# Crystals of space group I-42d that contain arsenic: calculated elastic constant C12 and lattice parameter a

The following table summarises elastic constant C12 and lattice parameter a for 10 crystals of space group I-42d that contain arsenic. The values were computed in GPAW 26.7.0 at the r2SCAN level.

| crystal | C12 (GPa) | a (Å) |
|---|---|---|
| BeSiAs2 | 52.7 | 5.343 |
| BeGeAs2 | 50.2 | 5.406 |
| ZnSiAs2 | 53.0 | 5.602 |
| ZnGeAs2 | 50.0 | 5.667 |
| GaAlAs2 | 54.2 | 5.681 |
| ZnSnAs2 | 46.8 | 5.855 |
| GaInAs2 | 48.8 | 5.901 |
| MgSiAs2 | 47.1 | 5.921 |
| MgGeAs2 | 44.7 | 5.964 |
| CdSnAs2 | 44.1 | 6.137 |

Values of the elastic constant C12 range from 44.1 GPa for CdSnAs2 to 54.2 GPa for GaAlAs2. Crystals with a larger lattice parameter a tend to have a lower elastic constant C12, though not without exceptions. One departure from this is found for GaAlAs2 compared with BeGeAs2. The lattice parameter a is larger for GaAlAs2 (5.681 Å against 5.406 Å), but the elastic constant C12 is higher (54.2 GPa against 50.2 GPa).